Point defects in crystals that contain chlorine: distance to the site's neighbours and change in volume per atom

Table contents: distance to the site's neighbours and change in volume per atom of 12 point defects in crystals that contain chlorine, from MACE-MPA-0+D3(BJ) calculations performed with MACE.

| crystal | crystal structure | defect | mean distance to neighbours (Å) | change in volume (%) |
|---|---|---|---|---|
| SrCl2 | fluorite | S-doped, cell of 24 atoms | 2.9100 | −0.874 |
| KCl | rock salt | 12.5% O | 2.9015 | −4.217 |
| Cd2Hg2I5Cl3 | Pmm2 | Au-doped, cell of 24 atoms | 2.7462 | −2.511 |
| CaCl2 | Pnnm | 12.5% S | 2.7029 | −1.364 |
| ZrI2Cl2 | P2/c | Se-doped, cell of 30 atoms | 2.5949 | −0.670 |
| MgCdCl4 | C2/m | Li-doped, cell of 36 atoms | 2.5842 | −0.661 |
| AgCl | rock salt | 6.25% S | 2.5614 | −0.702 |
| KNbCl6 | P2_1 | Zr-doped, cell of 32 atoms | 2.4770 | 1.671 |
| AlCl3 | C2/m | 25% Zn, −1.5% biaxial strain in the (001) plane | 2.4226 | −1.006 |
| Na3ClO | Pm-3m | Pb-doped, cell of 40 atoms | 2.3700 | 3.099 |
| Ir2Br3Cl3 | Pm | Se-doped, cell of 32 atoms | 2.3693 | −0.264 |
| GaCuPCl | I2_12_12_1 | 25% Zn | 2.3019 | 1.095 |

The distance to the site's neighbours ranges from 2.3019 Å for GaCuPCl with 25% Zn to 2.9100 Å for S-doped SrCl2. Crystals with a larger change in volume per atom tend to have a smaller distance to the site's neighbours.

Compared with AlCl3 with 25% Zn, Se-doped ZrI2Cl2 has a larger change in volume per atom (−0.670 % against −1.006 %), while its distance to the site's neighbours is larger (2.5949 Å against 2.4226 Å). A second exception is S-doped SrCl2 against Au-doped Cd2Hg2I5Cl3: the change in volume per atom of S-doped SrCl2 is larger (−0.874 % against −2.511 %), yet its distance to the site's neighbours is larger (2.9100 Å against 2.7462 Å).